We calculated the maximum atomic spin moment and maximum gap near the Fermi level of 12 point defects in crystals that contain boron with r2SCAN+rVV10 in the unnamed code. The table collects the results.

| crystal | crystal structure | defect | max. spin moment of an atom (μB) | max. gap near the Fermi level (eV) |
|---|---|---|---|---|
| BP | R3m | O-doped, cell of 50 atoms | 0.034 | 0.7 |
| YAl3B4O12 | R32 | Zn-doped, cell of 40 atoms | 0.132 | 5.7 |
| SrSnB2O6 | R-3 | Bi-doped, cell of 40 atoms | 0.132 | 3.0 |
| AlBN2 | Pmc2_1 | Cd-doped, cell of 32 atoms | 0.189 | 3.9 |
| GaBO3 | R-3c | Zn-doped, cell of 40 atoms | 0.190 | 4.1 |
| Mg3BN3 | P6_3/mmc | Ge-doped, cell of 56 atoms | 0.190 | 0.6 |
| B6PN5 | P31m | B vacancy (next to 3 N), cell of 35 atoms | 0.202 | 2.0 |
| CuBSe2 | I-42d | I-doped, cell of 32 atoms | 0.234 | 0.7 |
| B | R-3m | Be-doped, cell of 48 atoms | 0.252 | 0.9 |
| AlBO3 | R-3c | Si-doped, cell of 40 atoms | 0.294 | 4.7 |
| BaGeB2O6 | R-3 | P-doped, cell of 40 atoms | 0.306 | 1.9 |
| BN | P-6m2 | 5.56% Au | 0.354 | 1.8 |

Of all entries, Zn-doped YAl3B4O12 has the largest maximum gap near the Fermi level and Ge-doped Mg3BN3 the smallest maximum gap near the Fermi level, with 5.7 eV and 0.6 eV. In this set, the maximum atomic spin moment does not follow the maximum gap near the Fermi level in any clear way. Averaged over the 3 crystals that contain aluminium, the maximum gap near the Fermi level is 4.8 eV. The remaining crystals average 1.7 eV.